**Computed substitution energy and change in volume per atom of point defects in crystals that contain lithium**

Calculations with PBEsol in the unnamed code supplied the substitution energy and change in volume per atom of the 12 point defects in crystals that contain lithium shown in the table.

| crystal | crystal structure | defect | substitution energy (eV) | change in volume (%) |
|---|---|---|---|---|
| LiNbO2 | P6_3/mmc | Br-doped, cell of 32 atoms | 5.983 | 31.74 |
| NaLi4F5 | I4/mmm | Cd-doped, cell of 50 atoms | 5.451 | 6.15 |
| LiC2O2 | C2/m | P-doped, cell of 50 atoms | 0.793 | 3.42 |
| Li4HN | I4_1/a | C-doped, cell of 24 atoms | 3.945 | 2.84 |
| LiCl | rock salt | Mg-doped, cell of 54 atoms | 3.116 | 2.53 |
| Li5NCl2 | R-3m | C-doped, cell of 32 atoms | 4.017 | 2.06 |
| LiZrAlPd | F-43m | Y-doped, cell of 32 atoms | 0.405 | 1.57 |
| Ca3LiMgB3N6 | R-3m | O-doped, cell of 28 atoms | -1.516 | 0.44 |
| Li3P | P6_3/mmc | As-doped, +2% biaxial strain in the (0001) plane, cell of 72 atoms | -0.055 | 0.17 |
| LiCr3O8 | Pnnm | Be-doped, cell of 48 atoms | 0.223 | -0.70 |
| Li7Mg | P-6m2 | Zn-doped, cell of 48 atoms | -0.084 | -2.10 |
| LiMg7 | P-6m2 | Cu-doped, +0.5% biaxial strain in the (0001) plane, cell of 24 atoms | 0.400 | -2.17 |

Where the change in volume per atom is larger, the substitution energy is usually higher too. O-doped Ca3LiMgB3N6 has a larger change in volume per atom than Cu-doped LiMg7 (0.44 % against -2.17 %), yet its substitution energy is lower, at -1.516 eV against 0.400 eV.

The substitution energy is highest for Br-doped LiNbO2, with 5.983 eV, and lowest for O-doped Ca3LiMgB3N6, with -1.516 eV. The mean substitution energy is -0.400 eV for the 3 crystals that contain magnesium and 2.653 eV for all other crystals in the table.

The energies listed apply to neutral defects, taking the pure elements as the source and sink of exchanged atoms.